Table of Debye temperature, longitudinal speed of sound, volume per atom and bulk modulus for crystals of space group Pm-3m that contain hydrogen

The following Debye temperature, longitudinal speed of sound, volume per atom and bulk modulus of 12 crystals of space group Pm-3m that contain hydrogen come from calculations I ran in UPET with PET-OMAD-S.

\begin{tabular}{lrrrr}
\hline
crystal & elastic Debye temperature (K) & longitudinal speed of sound (km/s) & volume per atom (Å³) & bulk modulus (GPa) \\
\hline
Li4HCl3 & 478.5 & 6.0 & 15.03 & 35.02 \\
Li4H3Cl & 710.2 & 7.7 & 11.32 & 33.05 \\
Na4H3F & 507.4 & 5.9 & 13.36 & 28.76 \\
Na4HCl3 & 338.9 & 4.9 & 20.90 & 25.62 \\
Na4H3Cl & 413.1 & 5.4 & 17.37 & 23.57 \\
KNa3H4 & 421.4 & 5.2 & 16.18 & 18.64 \\
Na4H3I & 278.1 & 4.0 & 22.37 & 17.31 \\
K4HCl3 & 251.6 & 4.1 & 29.25 & 17.18 \\
K4HBr3 & 194.8 & 3.3 & 33.43 & 15.47 \\
K3NaH4 & 338.4 & 4.5 & 20.19 & 14.15 \\
Cs3KH4 & 168.9 & 2.7 & 28.76 & 12.81 \\
CsRb3H4 & 178.1 & 2.5 & 27.45 & 8.44 \\
\hline
\end{tabular}

I find the largest value of longitudinal speed of sound for Li4H3Cl, 7.7 km/s, and the smallest for CsRb3H4, 2.5 km/s. Crystals with a higher longitudinal speed of sound mostly have a higher Debye temperature as well.

Li4HCl3 goes against this. Its longitudinal speed of sound is higher than that of Na4H3F (6.0 km/s against 5.9 km/s), yet its Debye temperature is lower (478.5 K against 507.4 K). Down the group, the longitudinal speed of sound drops steadily: Li4HCl3 6.0 km/s, Na4HCl3 4.9 km/s, K4HCl3 4.1 km/s.